Using Quantum ESPRESSO with PBE, we calculated the band gap and surface energy of 8 films with (11-20) faces. The table summarizes the values.

| crystal | crystal structure | film | band gap (eV) | surface energy (J/m²) |
|---|---|---|---|---|
| Ni2Cu(11-20) | CdI2 type | 5.0 Å | 0.000 | 2.10 |
| GaInAsN(11-20) | R3m | 5.6 Å | 0.166 | 0.14 |
| ZrHf(11-20) | WC type | 9.6 Å | 0.000 | 1.74 |
| Rh(11-20) | hcp | 8.2 Å | 0.000 | 2.35 |
| Zn3Cd2S5(11-20) | R3m | 6.0 Å | 2.150 | 0.35 |
| AlBN2(11-20) | P3m1 | 8.6 Å | 2.685 | 0.83 |
| NaTiO2(11-20) | R-3m | 9.0 Å | 0.000 | 0.98 |
| MoPH(11-20) | P-6m2 | 7.6 Å | 0.000 | 1.56 |

The surface energy ranges from 0.14 J/m² for GaInAsN(11-20) to 2.35 J/m² for Rh(11-20). In most cases, a larger band gap goes together with a lower surface energy. Compare AlBN2(11-20) and GaInAsN(11-20): the band gap is larger for AlBN2(11-20) (2.685 eV as opposed to 0.166 eV), yet the surface energy of AlBN2(11-20) is higher, at 0.83 J/m² against 0.14 J/m².